### Calculated electron affinity, minimum direct gap and ionisation energy for films that contain aluminium

For 19 films that contain aluminium, the electron affinity, minimum direct gap and ionisation energy were calculated with LDA. The calculations were done in GPAW. The table shows the results. The atomic positions and cells were relaxed with PBE beforehand.

\begin{tabular}{lrrrrr}
\hline
crystal & crystal structure & film & electron affinity (eV) & minimum direct gap (eV) & ionisation energy (eV) \\
\hline
Al2Ga3As3P2(100) & Imm2 & 4.0 Å & 3.75 & 1.88 & 5.62 \\
AlGaBiAs(11-20) & R3m & 8.6 Å & 4.25 & 0.56 & 4.80 \\
AlGaInAs3(11-20) & P3m1 & 8.3 Å & 4.07 & 1.12 & 5.19 \\
Al2SeS(100) & Pmn2\_1 & 3.7 Å & 3.68 & 2.23 & 5.81 \\
AlCuSe2(110) & I-42d & 10.0 Å & 4.39 & 1.39 & 5.61 \\
YSc2AlN4(110) & – & 10 Å, Al at the surface & 4.64 & 0.33 & 4.97 \\
GaAlN2(11-20) & P3m1 & 4.8 Å & 4.28 & 1.50 & 5.77 \\
Al2GaP3(100) & I-4m2 & 5.8 Å & 5.32 & 0.58 & 5.75 \\
InAlN2(11-20) & R3m & 10.0 Å & 4.71 & 0.92 & 5.51 \\
AlGa3AsP3(010) & Cm & 7.9 Å & 4.38 & 1.55 & 5.57 \\
VAlO4(100) & I-4m2 & 5.5 Å & 6.95 & 0.79 & 7.69 \\
AlGaSbAs(11-20) & R3m & 10.6 Å & 4.54 & 0.78 & 5.07 \\
AlP(10-10) & wurtzite & 13.5 Å & 4.06 & 1.88 & 5.74 \\
AlH3(010) & Pnnm & 7.4 Å & 4.29 & 2.56 & 6.85 \\
AlGa2As3(010) & Imm2 & 12.2 Å & 4.40 & 1.09 & 5.30 \\
KAlF4(100) & I-4m2 & 18.3 Å & 3.41 & 5.81 & 9.20 \\
AlGaO3(11-20) & R3c & 9.9 Å & 5.35 & 2.07 & 7.42 \\
ScAlN2(001) & – & 9 Å, Al at the surface & 5.23 & 0.44 & 5.67 \\
AlInP2(11-20) & R3m & 4.0 Å & 3.80 & 2.09 & 5.83 \\
\hline
\end{tabular}

Crystals with a larger minimum direct gap tend to have a higher ionisation energy as well. This is a general trend and not a strict rule. Comparing Al2Ga3As3P2(100) and VAlO4(100) shows an exception. The minimum direct gap is larger for Al2Ga3As3P2(100) (1.88 eV) than for VAlO4(100) (0.79 eV). The ionisation energy, however, is lower for Al2Ga3As3P2(100) (5.62 eV) than for VAlO4(100) (7.69 eV).